## Exercise: comparing density of states near the Fermi level and work function across films with (10-10) faces

We start from a table of 9 films with (10-10) faces. For each one it gives the density of states near the Fermi level and work function, as calculated with PBE in SIESTA 5.4.2. The atomic positions and cell shapes come from an earlier relaxation with PBEsol.

| crystal | crystal structure | film | DOS within 0.2 eV of the Fermi level (states/eV per atom) | work function (eV) |
|---|---|---|---|---|
| MoN(10-10) | NiAs type | 5.0 Å | 0.6 | 5.0 |
| TaSiC2(10-10) | P6_3mc | 11.1 Å | 0.2 | 4.7 |
| TiMoN2(10-10) | P-3m1 | 12.3 Å | 0.4 | 3.7 |
| MnCoS2(10-10) | P-3m1 | 5.7 Å | 0.7 | 5.0 |
| Zr2HfN3(10-10) | P-3m1 | 11.1 Å | 0.4 | 3.3 |
| FeSb(10-10) | NiAs type | 3.4 Å | 1.1 | 4.4 |
| ScHf5(10-10) | P-62m | 19.1 Å | 0.8 | 2.8 |
| Zr2NbN3(10-10) | P-3m1 | 11.0 Å | 0.4 | 3.2 |
| ScTe(10-10) | NiAs type | 14.0 Å | 0.7 | 3.4 |

Comparing the work function and the density of states near the Fermi level column, we find no clear trend between them. Averaged over the 4 crystals that contain nitrogen, the density of states near the Fermi level is 0.5 states/eV per atom, against 0.7 states/eV per atom for the remaining crystals.